Calculations with PBE, performed in VASP, provide the transverse speed of sound, Fermi velocity and bulk modulus of the 7 crystals of two elements gathered in the following table.

```
crystal,structure,transverse speed of sound (km/s),mean Fermi velocity (×10⁵ m/s),bulk modulus (GPa)
MnRu,CsCl type,3.3,5.04,210.02
BaZn,CsCl type,1.8,5.98,20.51
CaPd,CsCl type,1.9,6.52,55.22
WMo,Cmme,3.0,7.20,282.12
SrAu2,P6/mmm,1.3,8.11,51.76
Li3In,Fm-3m,2.2,8.44,24.79
PdS,rock salt,2.1,8.63,125.09
```

A higher transverse speed of sound generally goes along with a higher bulk modulus in this set. Not every pair follows this pattern. Although Li3In has a higher transverse speed of sound than CaPd, 2.2 km/s versus 1.9 km/s, its bulk modulus of 24.79 GPa is lower than that of CaPd, which is 55.22 GPa. The highest transverse speed of sound in the table belongs to MnRu (3.3 km/s), and the lowest to SrAu2 (1.3 km/s).